For 16 crystals that contain antimony, we calculate the elastic constant C13 and maximum zone-centre phonon frequency without LO shift with PET-OMAD-S+D3(BJ), running the calculations in UPET 0.3.1, and collect the results in the table below.

```
crystal             C13 (GPa)  max. phonon at Γ, no LO shift (cm⁻¹)
B5SbAs2P2 (I-4m2)       83.63                                   759
Al2BSb2As (I-4m2)       57.02                                   519
Ga4SbAs2P (P-42m)       51.75                                   337
In5SbAs2P2 (I-4m2)      49.82                                   314
Al2InSbAs2 (I-4m2)      49.25                                   356
Al2SbAs (P-4m2)         48.58                                   362
In4SbAs2P (P-42m)       47.07                                   301
Al2InSb2As (I-4m2)      46.97                                   341
GaAlSb2 (P-4m2)         42.70                                   335
Sb2Te2S (R3m)           42.03                                   212
In5SbP4 (R3m)           39.86                                   335
Sb2Se3 (R-3m)           38.47                                   205
BiSbTeSe2 (R3m)         37.98                                   183
Sb2S3 (R-3m)            34.75                                   293
BiSb3S6 (R3m)           33.83                                   301
ScSbSe3 (R3m)           29.97                                   272
```

Between ScSbSe3, at 29.97 GPa, and B5SbAs2P2, at 83.63 GPa, lie the elastic constants C13 of all the other crystals. Crystals with a higher maximum zone-centre phonon frequency without LO shift mostly have a higher elastic constant C13 as well. The trend does not hold for Al2InSb2As and In5SbAs2P2. The maximum zone-centre phonon frequency without LO shift of Al2InSb2As (341 cm⁻¹) exceeds that of In5SbAs2P2 (314 cm⁻¹), while the elastic constant C13 of Al2InSb2As (46.97 GPa) is lower than the 49.82 GPa of In5SbAs2P2. Split the table in two: 8 crystals contain arsenic and average an elastic constant C13 of 54.26 GPa, and the remaining ones average 37.45 GPa.